Results for crystals that contain tellurium: effective electron mass and minimum direct gap

This table contains effective electron mass and minimum direct gap of 16 crystals that contain tellurium, computed at the GLLB-SC level with GPAW. All structures had previously been relaxed using r2SCAN.

```
crystal        structure  electron mass (mₑ)  minimum direct gap (eV)
BeTe         zinc blende                0.36                    4.930
Ga2PbTe4            Cccm                0.29                    1.502
Mg3Cd3Te5Se         P3m1                0.17                    1.509
Cs2Te3            Cmc2_1                0.43                    1.447
K2TeBr6            Fm-3m                0.44                    3.335
Zn5HgTe6            P3m1                0.07                    0.947
PbTe            P6_3/mmc                0.19                    2.021
MgTe2               Pa-3                0.53                    1.998
Zn2BeHg3Te6           Cm                0.04                    0.540
Rb5AgTe3           P-62m                0.37                    3.651
ZnCd3Te4            P3m1                0.09                    1.292
Mg2TeSe             R-3m                0.29                    2.672
Pb2TeS              Pmm2                0.24                    1.225
MgCd3Te2Se2         P3m1                0.13                    1.270
Ca2MgTe3           P-3m1                0.38                    4.020
Mg3Zn3TeS5          P3m1                0.24                    1.224
```

The largest minimum direct gap in the table is found for BeTe (4.930 eV), the smallest for Zn2BeHg3Te6 (0.540 eV). Crystals with a larger effective electron mass mostly have a larger minimum direct gap as well. An exception is seen for MgTe2 and BeTe: MgTe2 has the larger effective electron mass of the two (0.53 mₑ against 0.36 mₑ), yet its minimum direct gap is smaller (1.998 eV against 4.930 eV). A further exception is given by Cs2Te3 and Mg2TeSe: the effective electron mass of Cs2Te3 is larger (0.43 mₑ against 0.29 mₑ), yet its minimum direct gap is smaller (1.447 eV against 2.672 eV). Among the listed crystals, 4 contain zinc. Their mean minimum direct gap is 1.001 eV, compared with 2.465 eV for the rest.